The table lists the densities of states near the Fermi level of 10 crystals that contain sulfur, which we calculate with LDA in VASP 6.6.1. These calculations start from structures that we relax beforehand with PBEsol. The mean atomic mass does not come from the calculations: it follows from the formula.

```
crystal	structure	DOS within 0.2 eV of the Fermi level (states/eV per atom)	mean atomic mass (u)
TiVS2	Pmc2_1	0.609	40.73
InAuSeS	R3m	0.468	105.71
Co3Ge2S2	R-3m	0.691	55.17
SnPbSO2	I4mm	0.354	77.99
NbVS4	Cmmm	0.655	45.35
BaTiS3	P6_3/mmc	0.275	56.28
VCrS4	Cmmm	0.776	38.53
Na6CS	Pmmm	0.306	22.75
Ba2VSiS6	P-3m1	0.398	54.60
CaTi2S4	P2/m	0.629	37.72
```

The mean atomic mass does not follow the density of states near the Fermi level in any clear way in this set. The 4 crystals that contain vanadium have a mean density of states near the Fermi level of 0.610 states/eV per atom, the others one of 0.454 states/eV per atom.